**Crystals that contain aluminium and their calculated shear modulus, Debye temperature, c-axis Drude plasma energy and Fermi velocity**

The following table gives shear modulus, Debye temperature, c-axis Drude plasma energy and Fermi velocity for 7 crystals that contain aluminium. The values were obtained from PBEsol calculations performed with VASP 6.6.1.

```
crystal,structure,shear modulus (GPa),elastic Debye temperature (K),c-axis Drude plasma energy (eV),mean Fermi velocity (×10⁵ m/s)
AlPt,R-3m,61.9,304,8.7,9.83
Al3Ag,I4/mmm,25.8,307,9.9,13.33
Al2NiPt,P4/mmm,56.5,342,6.8,7.58
AlIrMo2,P4/mmm,109.7,418,2.1,2.77
AlCuRh2,P4/mmm,88.8,433,5.1,2.76
ZrAlC2,R-3m,84.5,597,5.2,4.41
TiAlC2,R-3m,99.6,759,4.5,4.67
```

As a rule, though not without exception, the crystals with a higher c-axis Drude plasma energy also show a higher Fermi velocity. The tendency does not hold for AlCuRh2 and AlIrMo2. Although AlCuRh2 has a higher c-axis Drude plasma energy (5.1 eV, against 2.1 eV for AlIrMo2), its Fermi velocity of 2.76 ×10⁵ m/s is lower than the 2.77 ×10⁵ m/s of AlIrMo2.